Using VASP with TPSS, I obtained the mean nearest-neighbour distance, band gap and density of 8 crystals of space group P-43m, listed in the table below. The mean atomic mass follows from the formula alone and is not a result of the calculations.

```json
[
  {"crystal": "Mg4ZrN4", "mean atomic mass (u)": 27.16, "mean nearest-neighbour distance (Å)": 2.1138, "band gap (eV)": 2.5, "density (g/cm³)": 3.38},
  {"crystal": "Si7Ge", "mean atomic mass (u)": 33.65, "mean nearest-neighbour distance (Å)": 2.3696, "band gap (eV)": 0.4, "density (g/cm³)": 2.71},
  {"crystal": "AlB3As4", "mean atomic mass (u)": 44.89, "mean nearest-neighbour distance (Å)": 2.1725, "band gap (eV)": 0.9, "density (g/cm³)": 4.59},
  {"crystal": "GaAl3As4", "mean atomic mass (u)": 56.29, "mean nearest-neighbour distance (Å)": 2.4707, "band gap (eV)": 1.2, "density (g/cm³)": 4.02},
  {"crystal": "Al4Sb3N", "mean atomic mass (u)": 60.90, "mean nearest-neighbour distance (Å)": 2.2514, "band gap (eV)": 0.0, "density (g/cm³)": 4.35},
  {"crystal": "Ga3BAs4", "mean atomic mass (u)": 64.96, "mean nearest-neighbour distance (Å)": 2.2758, "band gap (eV)": 0.6, "density (g/cm³)": 5.23},
  {"crystal": "AlB3Sb4", "mean atomic mass (u)": 68.31, "mean nearest-neighbour distance (Å)": 2.3735, "band gap (eV)": 0.0, "density (g/cm³)": 5.36},
  {"crystal": "In4SbAs3", "mean atomic mass (u)": 100.73, "mean nearest-neighbour distance (Å)": 2.7043, "band gap (eV)": 0.0, "density (g/cm³)": 5.41}
]
```

Separating the 3 crystals that contain antimony from the rest gives mean band gaps of 0.0 eV and 1.1 eV, respectively. There is a general tendency for the mean atomic mass to be lower when the band gap is larger. This does not hold for GaAl3As4 and Si7Ge. Although the band gap of GaAl3As4 is larger (1.2 eV compared with 0.4 eV), its mean atomic mass of 56.29 u is higher than the 33.65 u of Si7Ge.